Here we list 18 point defects in crystals that contain silicon together with their distance to the site's neighbours and density of states near the Fermi level. The values are results of PBE calculations that we run in the unnamed code.

| crystal | crystal structure | defect | mean distance to neighbours (Å) | DOS within 0.4 eV of the Fermi level (states/eV per atom) |
|---|---|---|---|---|
| Si5Ge2SnC4 | P3m1 | 5% Ga | 2.14 | 0.12 |
| Si5Sn3 | R3m | 5% P | 2.56 | 0.12 |
| Si2Ge5Sn | P3m1 | As-doped, cell of 32 atoms | 2.54 | 0.13 |
| SiGe | Iba2 | Sn-doped, cell of 32 atoms | 2.63 | 0.16 |
| CoPtSi4 | R-3m | Ni-doped, cell of 24 atoms | 2.38 | 0.20 |
| Pt3IrSi4 | Pm | Ni-doped, cell of 32 atoms | 2.61 | 0.24 |
| Co3Ni2Si10 | C2/m | 5% Al | 2.39 | 0.25 |
| TiTaNbSi6 | P2 | In-doped, cell of 36 atoms | 2.79 | 0.29 |
| NiPtSi2 | Pmn2_1 | 12.5% Fe | 2.57 | 0.30 |
| Co4NiSi10 | R-3m | Ga-doped, cell of 45 atoms | 2.40 | 0.31 |
| PdPtSiGe | P2_1/m | Bi-doped, cell of 32 atoms | 2.87 | 0.31 |
| HfTiSi4 | F222 | Nb-doped, cell of 36 atoms | 2.72 | 0.33 |
| Pd2SiGe | Pmc2_1 | Ni-doped, cell of 32 atoms | 2.65 | 0.34 |
| TiSiGe | F222 | Al-doped, cell of 36 atoms | 2.74 | 0.40 |
| Y2AlSi2 | Immm | Zn-doped, cell of 35 atoms | 2.54 | 0.49 |
| TiSi | Cmmm | 12.5% Ge | 2.79 | 0.63 |
| TiMoSi | Ima2 | 12.5% Ta | 2.96 | 0.76 |
| BaSc4Si3 | P4/mmm | 25% Mn | 2.95 | 0.77 |

Si5Sn3 with 5% P and Zn-doped Y2AlSi2 show that a similar distance to the site's neighbours (2.56 Å and 2.54 Å) can go with clearly different densities of states near the Fermi level (0.12 states/eV per atom and 0.49 states/eV per atom). In most cases, a larger distance to the site's neighbours goes together with a higher density of states near the Fermi level.

The tendency does not hold for In-doped TiTaNbSi6 and Zn-doped Y2AlSi2. With 2.79 Å against 2.54 Å, In-doped TiTaNbSi6 has the larger distance to the site's neighbours, yet its density of states near the Fermi level (0.29 states/eV per atom) is lower than that of Zn-doped Y2AlSi2 (0.49 states/eV per atom). The tendency also fails for Sn-doped SiGe and Ga-doped Co4NiSi10. Sn-doped SiGe reaches a larger distance to the site's neighbours than Ga-doped Co4NiSi10, 2.63 Å against 2.40 Å, and still ends up with a lower density of states near the Fermi level: 0.16 states/eV per atom compared with 0.31 states/eV per atom. Averaging the density of states near the Fermi level gives 0.12 states/eV per atom over the 3 crystals that contain tin and 0.39 states/eV per atom over the others.